Table of volume per atom, minimum direct gap and density for crystals of space group Cm

Below are 8 crystals of space group Cm with their volume per atom, minimum direct gap and density. The values come from calculations with PBEsol, run in VASP. The calculations do not give the mean atomic mass. The formula does.

```
crystal     volume per atom (Å³)  minimum direct gap (eV)  density (g/cm³)  mean atomic mass (u)
ScAl7N8                   10.878                      3.9            3.300                  21.6
Mg5Te3Se2                 30.271                      2.1            3.633                  66.2
AlGa4As2P3                21.145                      1.4            4.309                  54.9
Cs6ZnSnSe6                39.542                      1.5            4.365                 104.0
Ga6As5P                   22.208                      0.6            5.134                  68.7
Si3PbC4                   12.037                      1.5            5.854                  42.4
La4LuYO9                  14.960                      3.9            7.130                  64.2
Au5PS4Cl2                 22.086                      1.4            7.612                 101.2
```

The volume per atom and the mean atomic mass tend to rise together. A larger volume per atom mostly goes with a higher mean atomic mass. Compare Mg5Te3Se2 and Au5PS4Cl2. Mg5Te3Se2 has a larger volume per atom, 30.271 Å³ against 22.086 Å³. Yet its mean atomic mass is lower, 66.2 u against 101.2 u. The volume per atom is largest for Cs6ZnSnSe6 (39.542 Å³) and smallest for ScAl7N8 (10.878 Å³).